Results for films that contain arsenic: band gap and electron affinity

This table gives calculated values of the band gap and electron affinity for 9 films that contain arsenic. All values come from BLYP calculations run in SIESTA. The crystal structures were relaxed beforehand with PBE, a different method from the one used for these calculations.

```
crystal            crystal structure                    film  band gap (eV)  electron affinity (eV)
Ga2InAsP2(100)                  Imm2                   6.1 Å            0.6                   4.165
As2Te3(100)                     C2/m                  13.9 Å            0.6                   3.840
B4AsPN2(11-20)                   R3m                   5.9 Å            1.0                   3.732
Ga3SbAs2(100)                  I-4m2                   8.4 Å            0.6                   3.696
Al2Ga3AsP4(11-20)                R3m                   7.9 Å            1.4                   3.621
Ga2InSb2As(11-20)               P3m1                   8.8 Å            0.7                   3.586
In2AsP(110)                        –  8 Å, As at the surface            1.1                   3.531
Ga5Sb2As2P(100)                 Imm2                   4.2 Å            1.3                   3.378
LaAsO3(001)                   P2_1/m                  12.1 Å            2.7                   1.942
```

In most cases, the crystals whose band gap is larger are those whose electron affinity is smaller. Not every pair fits. Take Al2Ga3AsP4(11-20) (band gap 1.4 eV, electron affinity 3.621 eV) and In2AsP(110) (band gap 1.1 eV, electron affinity 3.531 eV): Al2Ga3AsP4(11-20) has the larger band gap, yet its electron affinity is larger.